### Computed values of mean nearest-neighbour distance and surface energy for films with (100) faces

The following table contains calculated mean nearest-neighbour distance and surface energy for 7 films with (100) faces. The calculations used MACE-MPA-0 as implemented in MACE.

| crystal | crystal structure | film | mean nearest-neighbour distance (Å) | surface energy (J/m²) |
|---|---|---|---|---|
| Nb3B2(100) | P4/mbm | 9.3 Å | 2.1604 | 2.65 |
| NbCr2WN2(100) | P4/nmm | 4.5 Å | 2.0186 | 2.59 |
| Ta3WN4(100) | Imm2 | 7.3 Å | 2.1049 | 2.28 |
| Ni4SiGe(100) | Pmn2_1 | 3.7 Å | 2.4049 | 1.73 |
| Al5Ga(100) | C2/m | 18.1 Å | 2.8484 | 1.02 |
| LaMnSi(100) | P4/nmm | 6.0 Å | 2.5077 | 0.93 |
| CoAuGe2(100) | Pmn2_1 | 7.3 Å | 2.4089 | 0.47 |

- The mean nearest-neighbour distance is largest for Al5Ga(100), at 2.8484 Å, and smallest for NbCr2WN2(100), at 2.0186 Å.
- A higher surface energy tends to accompany a smaller mean nearest-neighbour distance, though not in every case.
- Al5Ga(100) and CoAuGe2(100) are one exception. Al5Ga(100) has the higher surface energy of the two, 1.02 J/m² compared with 0.47 J/m², while its mean nearest-neighbour distance, 2.8484 Å, is larger than that of CoAuGe2(100), 2.4089 Å.